# Crystals of space group Pc that contain nitrogen: volume per atom and lattice parameter b

For 6 crystals of space group Pc that contain nitrogen we computed the volume per atom and lattice parameter b with PBE in Quantum ESPRESSO 7.5, and the results are collected in the table.

| crystal | volume per atom (Å³) | b (Å) |
|---|---|---|
| Mg2SiGeN4 | 11.45 | 6.588 |
| AlGaPN | 15.70 | 7.048 |
| AlGaSbN | 18.63 | 7.904 |
| Ti3MoN2 | 12.48 | 5.862 |
| Zn2SiGeN4 | 11.12 | 6.404 |
| AlGaAsN | 17.94 | 7.595 |

The largest volume per atom belongs to AlGaSbN (18.63 Å³), the smallest volume per atom to Zn2SiGeN4 (11.12 Å³). Most crystals with a larger lattice parameter b also show a larger volume per atom, but this holds as a tendency rather than a rule. Compare Mg2SiGeN4 with Ti3MoN2. Although Mg2SiGeN4 has a larger lattice parameter b (6.588 Å versus 5.862 Å), its volume per atom is smaller (11.45 Å³ versus 12.48 Å³). The mean volume per atom is 17.42 Å³ among the 3 crystals that contain gallium and 11.68 Å³ among the rest. The volume per atom rises step by step in the series AlGaPN 15.70 Å³, AlGaAsN 17.94 Å³, AlGaSbN 18.63 Å³, where only one element changes, each time to the one below it in the same group.